## Crystals with the cubic perovskite structure that contain iodine: calculated elastic constant C44, Poisson's ratio and lattice parameter a

This table holds calculated values, not measured ones: the elastic constant C44, Poisson's ratio and lattice parameter a of 9 crystals with the cubic perovskite structure that contain iodine, obtained with PBEsol in GPAW. Unlike the other columns, the mean atomic mass follows from the formula alone.

| crystal | C44 (GPa) | Poisson's ratio | a (Å) | mean atomic mass (u) |
|---|---|---|---|---|
| RbGeI3 | 7.7 | 0.266 | 5.851 | 107.8 |
| CsCdI3 | 8.7 | 0.302 | 5.892 | 125.2 |
| RbSnI3 | 3.6 | 0.307 | 6.147 | 117.0 |
| CsSnI3 | 4.2 | 0.301 | 6.158 | 126.5 |
| TlPbI3 | 1.6 | 0.351 | 6.164 | 158.5 |
| NaPbI3 | 2.1 | 0.339 | 6.200 | 122.2 |
| RbPbI3 | 2.9 | 0.322 | 6.251 | 134.7 |
| CsSrI3 | 3.2 | 0.307 | 6.340 | 120.2 |
| CsBaI3 | 1.5 | 0.337 | 6.643 | 130.2 |

On the whole, the Poisson's ratio is lower where the elastic constant C44 is higher, though not in every case. CsCdI3 and RbGeI3 go against this: with 8.7 GPa against 7.7 GPa, CsCdI3 has the higher elastic constant C44, while its Poisson's ratio (0.302) is higher than that of RbGeI3 (0.266).